Calculated ionisation energy, band gap and electron affinity of films that contain indium

This table collects calculated ionisation energy, band gap and electron affinity for 15 films that contain indium, obtained with HSEsol as implemented in VASP. Geometries come from an earlier relaxation with PBEsol.

```
crystal,crystal structure,film,ionisation energy (eV),band gap (eV),electron affinity (eV)
ScInSO(11-20),–,"7 Å, O at the surface",4.8,1.9,2.97
ScInN2(11-20),P3m1,7.1 Å,5.3,2.3,3.00
Sc2InCu3O6(11-20),–,"10 Å, In at the surface",5.1,2.0,3.06
RbK2In3Te6(101),–,"8 Å, K at the surface",5.3,2.1,3.22
ScInCu2O4(010),C2/m,8.1 Å,5.2,2.0,3.23
AlIn2Sb2As(11-20),P3m1,4.4 Å,5.5,2.0,3.52
AlInSbAs(11-20),R3m,4.3 Å,5.6,2.1,3.53
TaInO4(001),P2/c,10.3 Å,7.9,4.3,3.63
In2SbAs(110),–,"9 Å, Sb at the surface",4.9,1.2,3.66
In4SbPN2(100),–,"8 Å, Sb at the surface",5.6,1.7,3.95
Al2InP3(11-20),P3m1,7.9 Å,6.1,2.0,4.06
InAs(110),zinc blende,12.9 Å,5.3,1.2,4.11
GaInS2(100),Pmn2_1,3.8 Å,6.2,1.8,4.31
SrInP(001),–,"9 Å, In at the surface",5.0,0.6,4.46
InN(10-10),wurtzite,9.2 Å,5.8,1.0,4.76
```

For band gap, the extremes are TaInO4(001) with 4.3 eV and SrInP(001) with 0.6 eV. There is a tendency for the band gap to be smaller where the electron affinity is larger. This does not hold for TaInO4(001) and ScInSO(11-20). The electron affinity of TaInO4(001) is larger (3.63 eV against 2.97 eV), while its band gap is larger (4.3 eV against 1.9 eV).